### Crystals of four elements compared by mean nearest-neighbour distance and formation energy

Take 7 crystals of four elements. Their mean nearest-neighbour distance and formation energy were worked out with AM05 in Quantum ESPRESSO, and that is what the table shows. Unlike the other columns, the mean atomic mass follows from the formula alone.

| crystal | mean nearest-neighbour distance (Å) | formation energy (eV/atom) | mean atomic mass (u) |
|---|---|---|---|
| K2TaNbO6 (P4/mmm) | 2.16 | -2.5561 | 45 |
| BaSrTi2O6 (Fm-3m) | 2.14 | -3.1136 | 42 |
| Sc2AlInN4 (Pmmm) | 2.15 | -1.1240 | 36 |
| BaCaLi2Sb2 (P-3m1) | 2.99 | -0.9410 | 72 |
| RbKCd2F6 (Fm-3m) | 2.40 | -2.3384 | 46 |
| BaCaLi2Bi2 (P-3m1) | 3.05 | -0.8351 | 102 |
| BaSrPb2O6 (Imm2) | 2.26 | -1.6924 | 74 |

Of all the crystals here, the mean nearest-neighbour distance is largest for BaCaLi2Bi2 (3.05 Å) and smallest for BaSrTi2O6 (2.14 Å). The mean atomic mass and the mean nearest-neighbour distance go the same way on the whole, in that the higher the one, the larger the other, as a rule rather than without fail. An exception is BaSrTi2O6: its mean atomic mass is higher than that of Sc2AlInN4 (42 u against 36 u), yet its mean nearest-neighbour distance is smaller (2.14 Å against 2.15 Å).